## Defect formation energy, maximum shift of a host atom and outward shift of the neighbours across point defects in crystals that contain hafnium

For 10 point defects in crystals that contain hafnium, the defect formation energy, maximum shift of a host atom and outward shift of the neighbours were calculated with SevenNet-0+D3(BJ). The calculations were run in SevenNet 0.13.0, and the results are collected in the table below.

<table>
<tr><th>crystal</th><th>crystal structure</th><th>defect</th><th>defect formation energy (eV)</th><th>max. shift of a host atom (Å)</th><th>mean outward shift of neighbours (Å)</th></tr>
<tr><td>Hf2PtS6</td><td>P-3m1</td><td>Pt vacancy, cell of 35 atoms</td><td>3.0</td><td>0.748</td><td>-0.208</td></tr>
<tr><td>Hf3SnO8</td><td>P-43m</td><td>O vacancy (3-fold site), cell of 23 atoms</td><td>4.6</td><td>0.621</td><td>0.089</td></tr>
<tr><td>HfSi2SnO8</td><td>I-4m2</td><td>O vacancy (2-fold site), cell of 35 atoms</td><td>6.0</td><td>0.273</td><td>-0.245</td></tr>
<tr><td>Zr3HfSe6S2</td><td>Pm</td><td>Se vacancy (site 2 of 6), cell of 23 atoms</td><td>2.7</td><td>0.117</td><td>0.088</td></tr>
<tr><td>HfO2</td><td>P2_1/c</td><td>Hf vacancy, cell of 23 atoms</td><td>5.5</td><td>0.559</td><td>0.184</td></tr>
<tr><td>Mg4HfTiO8</td><td>P222_1</td><td>O vacancy (site 2 of 4), cell of 27 atoms</td><td>7.1</td><td>0.141</td><td>0.067</td></tr>
<tr><td>ZrHfO4</td><td>P-4m2</td><td>Zr vacancy, cell of 23 atoms</td><td>15.8</td><td>0.512</td><td>0.292</td></tr>
<tr><td>HfSeS</td><td>P3m1</td><td>Se-on-S antisite, +1.5% biaxial strain in the (0001) plane, cell of 27 atoms</td><td>0.5</td><td>0.049</td><td>0.047</td></tr>
<tr><td>HfSnO4</td><td>Cmmm</td><td>O vacancy (next to 2 Hf and 1 Sn), −0.75% biaxial strain in the (001) plane, cell of 23 atoms</td><td>5.2</td><td>0.685</td><td>-0.101</td></tr>
<tr><td>Hf2SiGeO8</td><td>I-4</td><td>Ge-on-Hf antisite (site 1 of 2), cell of 24 atoms</td><td>7.7</td><td>0.228</td><td>-0.037</td></tr>
</table>

There is no discernible relation between the outward shift of the neighbours and the maximum shift of a host atom in these data. With outward shifts of the neighbours of 0.089 Å and 0.088 Å, the O vacancy in Hf3SnO8 and the Se vacancy in Zr3HfSe6S2 are close in outward shift of the neighbours. In maximum shift of a host atom they are far apart, at 0.621 Å and 0.117 Å. The maximum shift of a host atom ranges from 0.049 Å for the Se-on-S antisite in HfSeS to 0.748 Å for the Pt vacancy in Hf2PtS6. Only neutral defects are considered. The energies assume that atoms are exchanged with the pure elements.